All 15 crystals that contain bismuth in the table were run through SevenNet 0.13.0 with SevenNet-l3i5 to obtain their transverse speed of sound and longitudinal speed of sound.

| crystal | transverse speed of sound (km/s) | longitudinal speed of sound (km/s) |
|---|---|---|
| Sr2AlBiO6 (P4/mmm) | 3.670 | 6.2 |
| KSn2BiO6 (Amm2) | 3.128 | 5.5 |
| ScTiRuBiO6 (R3) | 2.156 | 5.2 |
| V4Fe4BiAs3 (P-43m) | 2.167 | 5.0 |
| ScGaBi2O6 (R3) | 2.462 | 4.6 |
| CaSnBi2O6 (R-3) | 2.404 | 4.2 |
| YBi3Se2O4 (Amm2) | 1.772 | 3.6 |
| YCd4BiO4 (P4/mmm) | 1.602 | 3.6 |
| Ag3Bi2SbS6 (P-3m1) | 1.498 | 3.5 |
| Bi8Te3SeO8 (C2/m) | 1.631 | 3.3 |
| Sr6GaBiO2 (P4/mmm) | 1.891 | 3.2 |
| Pd3Bi2Te2 (R-3m) | 1.500 | 3.2 |
| Bi4PIO4 (C2/m) | 1.701 | 3.1 |
| Li2BiAsF12 (P-1) | 1.816 | 2.9 |
| Cs2Pb3Bi (R-3m) | 0.986 | 2.1 |

At the top of the range sits Sr2AlBiO6, with a transverse speed of sound of 3.670 km/s. Cs2Pb3Bi is at the bottom with 0.986 km/s. As a rule, though with exceptions, the longitudinal speed of sound is higher in crystals whose transverse speed of sound is higher. Not every pair follows the tendency. The transverse speed of sound of Li2BiAsF12 is higher than that of Ag3Bi2SbS6 (1.816 km/s versus 1.498 km/s), while its longitudinal speed of sound of 2.9 km/s is lower than the 3.5 km/s of Ag3Bi2SbS6. The 10 crystals that contain oxygen have a mean transverse speed of sound of 2.242 km/s, against 1.593 km/s for the rest.